Computed mean nearest-neighbour distance and minimum direct gap for films that contain oxygen

We calculated the mean nearest-neighbour distance and minimum direct gap of 18 films that contain oxygen with PBE, using CP2K, and collected the results in the table below.

<table>
<tr><th>crystal</th><th>crystal structure</th><th>film</th><th>mean nearest-neighbour distance (Å)</th><th>minimum direct gap (eV)</th></tr>
<tr><td>GeSnO4(001)</td><td>P2/c</td><td>10.1 Å</td><td>1.8954</td><td>0.99</td></tr>
<tr><td>Ba2PbO4(001)</td><td>I4/mmm</td><td>20.1 Å</td><td>2.3473</td><td>1.03</td></tr>
<tr><td>AlInCdO4(11-20)</td><td>R3m</td><td>8.4 Å</td><td>1.9894</td><td>1.09</td></tr>
<tr><td>HfSnO4(010)</td><td>–</td><td>10 Å, O at the surface</td><td>2.0242</td><td>1.22</td></tr>
<tr><td>ZnO(110)</td><td>zinc blende</td><td>6.5 Å</td><td>1.9306</td><td>1.37</td></tr>
<tr><td>SnO2(110)</td><td>I-42d</td><td>6.2 Å</td><td>2.0283</td><td>1.62</td></tr>
<tr><td>Zr3S2O4(100)</td><td>–</td><td>8 Å, S at the surface</td><td>2.1246</td><td>1.90</td></tr>
<tr><td>TiO2(100)</td><td>P4_2/mnm</td><td>11.6 Å</td><td>1.8840</td><td>2.00</td></tr>
<tr><td>LaCuO2(11-20)</td><td>R-3m</td><td>9.5 Å</td><td>1.9581</td><td>2.06</td></tr>
<tr><td>CaO(110)</td><td>rock salt</td><td>13.7 Å</td><td>2.3324</td><td>2.34</td></tr>
<tr><td>SiGeO4(010)</td><td>P2_12_12</td><td>7.0 Å</td><td>1.7212</td><td>2.59</td></tr>
<tr><td>ScAlO3(001)</td><td>Pnma</td><td>5.0 Å</td><td>1.8887</td><td>3.15</td></tr>
<tr><td>MgO(001)</td><td>rock salt</td><td>10.5 Å</td><td>2.1326</td><td>3.53</td></tr>
<tr><td>ZrHfO4(001)</td><td>P2_1/c</td><td>5.4 Å</td><td>1.9635</td><td>3.53</td></tr>
<tr><td>ZrGeO4(001)</td><td>I4_1/a</td><td>10.5 Å</td><td>1.8561</td><td>3.60</td></tr>
<tr><td>LaTaO4(001)</td><td>C2/m</td><td>14.2 Å</td><td>1.9981</td><td>3.72</td></tr>
<tr><td>HfO2(001)</td><td>I4_1/amd</td><td>10.5 Å</td><td>2.0576</td><td>3.81</td></tr>
<tr><td>SiO2(001)</td><td>–</td><td>9 Å, O at the surface</td><td>1.6006</td><td>4.32</td></tr>
</table>

Of all entries, SiO2(001) has the largest minimum direct gap (4.32 eV) and GeSnO4(001) the smallest minimum direct gap (0.99 eV). There is no obvious link between the mean nearest-neighbour distance and the minimum direct gap here. Compare GeSnO4(001) and ScAlO3(001). Their mean nearest-neighbour distance is nearly equal, 1.8954 Å and 1.8887 Å, while their minimum direct gap clearly differs, 0.99 eV and 3.15 eV. Crystals that contain tin (3 of them) average 1.28 eV in minimum direct gap, against 2.67 eV for the remainder.